Below are the density of states near the Fermi level and mean nearest-neighbour distance of 10 crystals that contain aluminium. These were computed, not measured. We used rev-vdW-DF2 as run in CP2K.

<table>
<tr><th>crystal</th><th>DOS within 0.2 eV of the Fermi level (states/eV per atom)</th><th>mean nearest-neighbour distance (Å)</th></tr>
<tr><td>Ba2AlPd2 (Fdd2)</td><td>0.690</td><td>2.8712</td></tr>
<tr><td>NbAlBi2Cl2 (P2/m)</td><td>0.687</td><td>2.7041</td></tr>
<tr><td>LaYAl4 (F-43m)</td><td>0.660</td><td>2.9971</td></tr>
<tr><td>Al2W3Mo3 (R32)</td><td>0.452</td><td>2.5576</td></tr>
<tr><td>NbAl6W (P4/mmm)</td><td>0.441</td><td>2.7123</td></tr>
<tr><td>AlCd2Ag (F-43m)</td><td>0.389</td><td>2.9637</td></tr>
<tr><td>Ti2AlC (P6_3/mmc)</td><td>0.347</td><td>2.3012</td></tr>
<tr><td>Al2Cu5Pt (R-3m)</td><td>0.271</td><td>2.4951</td></tr>
<tr><td>Al2TeSe2 (R3m)</td><td>0.213</td><td>2.6274</td></tr>
<tr><td>Al2GaAsN2 (I-4m2)</td><td>0.141</td><td>2.0514</td></tr>
</table>

Mean nearest-neighbour distance and density of states near the Fermi level tended to rise together. A larger mean nearest-neighbour distance usually came with a higher density of states near the Fermi level. Compare AlCd2Ag with NbAlBi2Cl2. The mean nearest-neighbour distance of AlCd2Ag was 2.9637 Å, that of NbAlBi2Cl2 was 2.7041 Å. The density of states near the Fermi level came to 0.389 states/eV per atom and 0.687 states/eV per atom. So the density of states near the Fermi level of AlCd2Ag was lower, against the tendency. Of all the crystals, LaYAl4 reached the largest mean nearest-neighbour distance: 2.9971 Å. Al2GaAsN2 had the smallest mean nearest-neighbour distance: 2.0514 Å. Compare NbAlBi2Cl2 with NbAl6W. Their mean nearest-neighbour distance values were close, 2.7041 Å and 2.7123 Å. Their density of states near the Fermi level values, 0.687 states/eV per atom and 0.441 states/eV per atom, were clearly apart.